**Crystals of space group Cmcm: density, minimum optical phonon frequency and mean nearest-neighbour distance**

The table holds calculated density, minimum optical phonon frequency and mean nearest-neighbour distance. It covers 15 crystals of space group Cmcm. The method is PET-OMat-S, and the program is UPET.

```
crystal,density (g/cm³),min. optical phonon at Γ (cm⁻¹),mean nearest-neighbour distance (Å)
VB,5.63,286,2.0151
CrB,6.26,280,1.9654
CoSO4,3.72,121,1.5788
Li2NiAs2,4.43,107,2.5273
Ni3SiGe,7.34,106,2.3340
LaSi,5.37,99,2.8327
NaMgVO4,3.09,99,1.8520
ScZnCu,5.87,78,2.6341
Na2CrO4,2.68,44,1.8580
CuAgS,5.95,34,2.3272
K4Sb3,2.99,32,3.3127
Na9Pb4,4.33,12,3.2590
LiSb2,5.61,-68,3.0194
SrPdS2O,4.75,-130,2.2212
CrHSe2,4.62,-715,2.1503
```

No clear trend links density and minimum optical phonon frequency in these data. The density ranges from 2.68 g/cm³ for Na2CrO4 to 7.34 g/cm³ for Ni3SiGe. The 3 crystals that contain sodium have a mean density of 3.37 g/cm³. The others have a mean of 5.21 g/cm³. Phonon frequencies below zero in this table are imaginary frequencies written as negative numbers. Such a frequency shows that the structure is not stable as given.